**Computed density of states near the Fermi level, mean nearest-neighbour distance and lattice parameter c across crystals of the WC type**

Using Quantum ESPRESSO 7.5 with PBE+D2, we calculated the density of states near the Fermi level, mean nearest-neighbour distance and lattice parameter c of 6 crystals of the WC type. The results are tabulated here.

| crystal | DOS within 0.2 eV of the Fermi level (states/eV per atom) | mean nearest-neighbour distance (Å) | c (Å) |
|---|---|---|---|
| FePd | 0.929 | 2.65 | 4.28 |
| CoPd | 1.014 | 2.60 | 4.18 |
| NiPd | 1.931 | 2.59 | 4.15 |
| LiPd | 0.295 | 2.57 | 4.02 |
| MoP | 0.399 | 2.45 | 3.18 |
| MoN | 0.535 | 2.17 | 2.82 |

In this set, the order of mean nearest-neighbour distances follows the order of lattice parameters c exactly. Among all entries, FePd has the largest mean nearest-neighbour distance at 2.65 Å, while MoN has the smallest at 2.17 Å.